**Calculated work function and mean nearest-neighbour distance for a set of films with (11-20) faces that contain arsenic**

We report work function and mean nearest-neighbour distance of 6 films with (11-20) faces that contain arsenic, all computed with PBE using CP2K.

```
crystal,crystal structure,film,work function (eV),mean nearest-neighbour distance (Å)
Bi2Sb3As5(11-20),–,"10 Å, Bi at the surface",4.230,2.7108
SbAs(11-20),–,"10 Å, Sb at the surface",4.540,2.6539
Sn2Sb3As5(11-20),–,"10 Å, Sn at the surface",4.561,2.7687
Ge2As3P5(11-20),–,"9 Å, Ge at the surface",4.887,2.4092
Si2As3P5(11-20),–,"9 Å, Si at the surface",5.100,2.3150
ZnSnAsP(11-20),R3m,6.2 Å,5.161,2.4767
```

ZnSnAsP(11-20) has the largest work function (5.161 eV), Bi2Sb3As5(11-20) the smallest (4.230 eV). A larger mean nearest-neighbour distance tends to go with a smaller work function. The trend does not hold for Sn2Sb3As5(11-20) and Bi2Sb3As5(11-20): with a larger mean nearest-neighbour distance (2.7687 Å against 2.7108 Å), Sn2Sb3As5(11-20) has a larger work function (4.561 eV against 4.230 eV).